UPET calculations with PET-OMat-S give the surface energy and mean nearest-neighbour distance listed here for 9 films that contain lanthanum.

| crystal | crystal structure | film | surface energy (J/m²) | mean nearest-neighbour distance (Å) |
|---|---|---|---|---|
| La2ScFeO6(11-20) | P-6m2 | 5.7 Å | 0.762 | 2.05 |
| La2CuO4(100) | I4/mmm | 4.0 Å | 0.877 | 2.12 |
| LaNi2As2(100) | P4/nmm | 6.4 Å | 0.903 | 2.50 |
| LaNiSi2(001) | Cmcm | 6.1 Å | 1.277 | 2.52 |
| LaIrSi3(100) | I4mm | 8.6 Å | 1.196 | 2.53 |
| LaClO(100) | P4/nmm | 12.4 Å | 0.592 | 2.57 |
| LaCuGe(11-20) | P6_3/mmc | 4.3 Å | 1.134 | 2.61 |
| LaNiBi(110) | half-Heusler | 9.4 Å | 0.801 | 2.68 |
| LaPd2Sb2(100) | P4/nmm | 7.0 Å | 0.716 | 2.77 |

The mean nearest-neighbour distance does not follow the surface energy in any clear way here. The surface energy is highest for LaNiSi2(001), at 1.277 J/m², and lowest for LaClO(100), at 0.592 J/m².